## Point defects in crystals that contain germanium: calculated defect formation energy, outward shift of the neighbours and maximum shift of a host atom

Using Quantum ESPRESSO at the LDA level, I obtained the defect formation energy, outward shift of the neighbours and maximum shift of a host atom for 15 point defects in crystals that contain germanium, as tabulated below.

```
crystal    crystal structure                                             defect  defect formation energy (eV)  mean outward shift of neighbours (Å)  max. shift of a host atom (Å)
MgGePb2N4                I-4                       Ge vacancy, cell of 31 atoms                           5.3                                  0.29                            0.3
Si2GeC                   R3m         Si vacancy (4-fold site), cell of 27 atoms                          -2.1                                  0.15                            0.4
ZrGe5N8                 R-3m  Zr-on-Ge antisite (4-fold site), cell of 28 atoms                          -2.9                                  0.12                            0.2
Si3GeO8                   C2  Ge-on-Si antisite (site 1 of 2), cell of 24 atoms                           3.8                                  0.12                            0.1
Si5GeN8                   Pm         Si vacancy (site 5 of 5), cell of 27 atoms                          12.5                                  0.09                            0.2
GeO2                P4_2/mnm                       Ge vacancy, cell of 23 atoms                           6.1                                  0.07                            0.1
WMoSi3Ge                P4mm                 Si-on-W antisite, cell of 24 atoms                           4.6                                  0.02                            0.1
Ge3N4                 P6_3/m                       Ge vacancy, cell of 27 atoms                          10.0                                  0.01                            0.2
V3Ge                   Pm-3n                       Ge vacancy, cell of 31 atoms                           3.4                                 -0.01                            0.0
MoSiGe                  I4mm                Mo-on-Ge antisite, cell of 27 atoms                           3.0                                 -0.01                            0.0
Si2GeN4                  R3m          N vacancy (site 1 of 4), cell of 27 atoms                           3.7                                 -0.02                            0.2
Ge2SiN4                   Pm         Ge vacancy (site 3 of 4), cell of 27 atoms                           9.8                                 -0.04                            0.2
Mo3Ge                  Pm-3n                       Mo vacancy, cell of 31 atoms                           2.0                                 -0.04                            0.1
Zr2SiGeO8                I-4         O vacancy (next to 1 Si), cell of 23 atoms                           6.4                                 -0.19                            0.2
Si7Ge3                   R3m         Si vacancy (site 2 of 7), cell of 29 atoms                           2.5                                 -0.32                            0.3
```

The maximum shift of a host atom does not follow the outward shift of the neighbours in any clear way here. At the upper end of the outward shift of the neighbours values lies the Ge vacancy in MgGePb2N4 with 0.29 Å. At the lower end lies the Si vacancy in Si7Ge3 with -0.32 Å. The defects are treated as neutral, and each energy assumes that atoms are exchanged with the pure elements.